The table below lists 11 crystals of three elements with their formation energy, density of states near the Fermi level and volume per atom. All values were calculated with r2SCAN+SOC in the unnamed code.

```
crystal  structure  formation energy (eV/atom)  DOS within 0.2 eV of the Fermi level (states/eV per atom)  volume per atom (Å³)
AlInPt6     P4/mmm                      -0.544                                                      0.667                15.430
CuSiP2       I-42d                      -0.175                                                      0.542                17.724
Al2SbAs     P4/mmm                      -0.044                                                      0.481                21.015
YPd2Ge2     I4/mmm                      -0.845                                                      0.480                18.200
ScPd2Sn    Heusler                      -0.897                                                      0.448                17.467
NbSiC2         R3m                       0.024                                                      0.444                12.301
MoSiC2         R3m                       0.219                                                      0.359                11.605
AlInAu6     P4/mmm                      -0.151                                                      0.303                17.458
TiTaSi4       F222                      -0.491                                                      0.247                14.185
Sc2HfN3      P-3m1                      -2.161                                                      0.173                11.425
SiSnP2       I-42d                       0.060                                                      0.123                21.686
```

SiSnP2 comes out on top in volume per atom, at 21.686 Å³, while Sc2HfN3 sits at the bottom with 11.425 Å³. In this table there is no clear relation between density of states near the Fermi level and volume per atom. ScPd2Sn and NbSiC2 almost match in density of states near the Fermi level, at 0.448 states/eV per atom and 0.444 states/eV per atom, but differ clearly in volume per atom, at 17.467 Å³ and 12.301 Å³.